This brief covers 13 point defects in crystals that contain oxygen. The maximum atomic spin moment and gap between filled and empty levels in the table come from my PBEsol calculations in VASP. All calculations start from structures relaxed with PBE.

```
crystal,crystal structure,defect,max. spin moment of an atom (μB),gap between filled and empty levels (eV)
MgZnO2,Pmn2_1,"Zn vacancy, +0.8% biaxial strain in the (001) plane, cell of 31 atoms",0.283,0.000
MgTiO3,R-3,"Sb-doped, cell of 40 atoms",0.166,0.000
GeSn3O8,Cmmm,"Sn vacancy (site 2 of 2), cell of 23 atoms",0.467,0.000
LiNbO3,R3c,"Li-on-Nb antisite, cell of 40 atoms",0.769,0.000
Hf2SiSnO8,I-4m2,"Ga-doped, cell of 48 atoms",0.101,0.000
WO3,ReO3 type,"H interstitial, cell of 33 atoms",0.355,0.015
Zr3Hf3N4O6,Cm,"C-doped, cell of 32 atoms",0.269,0.100
Ge2N2O,Cmc2_1,"N vacancy, cell of 29 atoms",0.173,0.144
ZrHfO4,P2_1,"Cu-doped, cell of 24 atoms",0.355,0.145
Al2O3,R3m,"Al interstitial, cell of 36 atoms",0.041,0.524
InHO2,Pmn2_1,"H vacancy, cell of 31 atoms",0.435,0.626
Ba2ZrSnO6,P4/mmm,"F interstitial, cell of 31 atoms",0.442,1.161
SrWO4,I4_1/a,"W vacancy, cell of 23 atoms",1.267,1.495
```

In this table, the maximum atomic spin moment and the gap between filled and empty levels show no clear relation.